Included here are 9 crystals that contain aluminium, each with its maximum zone-centre phonon frequency without LO shift and bulk modulus. The calculations were carried out in SIESTA at the vdW-DF-cx level.

```
crystal       structure  max. phonon at Γ, no LO shift (cm⁻¹)  bulk modulus (GPa)
LiHfAlPd          F-43m                                   427              124.52
LiZrAlPd          F-43m                                   420              121.51
LiTiAlPd          F-43m                                   454              121.37
Al2PN               R3m                                   631              108.26
CaAl2S4          spinel                                   404               72.98
Al3SbAs2           P3m1                                   370               62.75
CaAl2            P6/mmm                                   352               50.02
LiMgAl     half-Heusler                                   398               30.09
KNaAl2Te4          I422                                   341               24.61
```

There is a broad tendency for a higher maximum zone-centre phonon frequency without LO shift to go with a higher bulk modulus. One counter-example is Al2PN, whose maximum zone-centre phonon frequency without LO shift of 631 cm⁻¹ is higher than the 427 cm⁻¹ of LiHfAlPd. Even so, its bulk modulus is lower, at 108.26 GPa compared with 124.52 GPa. For LiTiAlPd 121.37 GPa, LiZrAlPd 121.51 GPa, LiHfAlPd 124.52 GPa, the bulk modulus increases without interruption as the changing element moves down its group. LiHfAlPd has the highest bulk modulus of all entries, at 124.52 GPa. At the other end is KNaAl2Te4, with 24.61 GPa. The 3 crystals that contain palladium have a mean bulk modulus of 122.47 GPa. For the remaining entries the mean is 58.12 GPa.